Calculated density of states near the Fermi level and work function of films with (110) faces

With PBE in Quantum ESPRESSO 7.5, the density of states near the Fermi level and work function were calculated for 9 films with (110) faces, and the table collects the results. All structures used here had previously been relaxed with LDA.

| crystal | crystal structure | film | DOS within 0.2 eV of the Fermi level (states/eV per atom) | work function (eV) |
|---|---|---|---|---|
| ZrN(110) | rock salt | 6.4 Å | 0.5 | 2.93 |
| RuSi(110) | CsCl type | 6.1 Å | 0.5 | 4.91 |
| AgMo(110) | – | 9 Å, Ag at the surface | 0.6 | 4.52 |
| Al5Co2(110) | C2/m | 10.4 Å | 0.6 | 4.36 |
| MnZn2Ni(110) | P4/mmm | 7.4 Å | 0.7 | 4.40 |
| WMo(110) | – | 9 Å, W at the surface | 0.7 | 4.83 |
| Mo(110) | – | 9 Å, Mo at the surface | 0.9 | 4.60 |
| W2Mo(110) | Cmme | 6.4 Å | 1.0 | 4.29 |
| TiMo(110) | C2/m | 9.8 Å | 1.2 | 3.75 |

No clear relation between work function and density of states near the Fermi level emerges from the table. Al5Co2(110) and W2Mo(110) have nearly the same work function, 4.36 eV and 4.29 eV, but clearly different values of density of states near the Fermi level, 0.6 states/eV per atom and 1.0 states/eV per atom.